We calculated the density of states near the Fermi level, net spin moment per atom and Fermi velocity of 7 crystals of space group C2/m with r2SCAN. The runs were done in VASP 6.6.1. The table below collects the results. Before computing these properties, we relaxed each structure with PBEsol. Unlike the other columns, the mean atomic mass comes from the formula.

| crystal | DOS within 0.2 eV of the Fermi level (states/eV per atom) | mean atomic mass (u) | net moment per atom (μB) | mean Fermi velocity (×10⁵ m/s) |
|---|---|---|---|---|
| CoCuAu2 | 0.48 | 129.10 | 0.50 | 4.88 |
| Ni2PdPt | 0.66 | 104.72 | 0.56 | 4.51 |
| NiPd | 1.10 | 82.56 | 0.57 | 2.97 |
| CoCu | 0.59 | 61.24 | 0.87 | 4.05 |
| CoRh | 1.05 | 80.92 | 1.43 | 3.35 |
| MnCoNi2 | 0.86 | 57.81 | 1.61 | 3.04 |
| Mn2CoIr | 1.07 | 90.26 | 1.76 | 2.60 |

Crystals with a larger net spin moment per atom tend to have a lower Fermi velocity. The trend is not strict. CoRh and NiPd form an exception. CoRh leads in net spin moment per atom, with 1.43 μB against 0.57 μB. Its Fermi velocity is higher nonetheless, with 3.35 ×10⁵ m/s against 2.97 ×10⁵ m/s. Among these crystals, the net spin moment per atom is largest for Mn2CoIr (1.76 μB). It is smallest for CoCuAu2 (0.50 μB). A similar net spin moment per atom does not imply a similar Fermi velocity here. Ni2PdPt and NiPd have net spin moments per atom of 0.56 μB and 0.57 μB but Fermi velocities of 4.51 ×10⁵ m/s and 2.97 ×10⁵ m/s.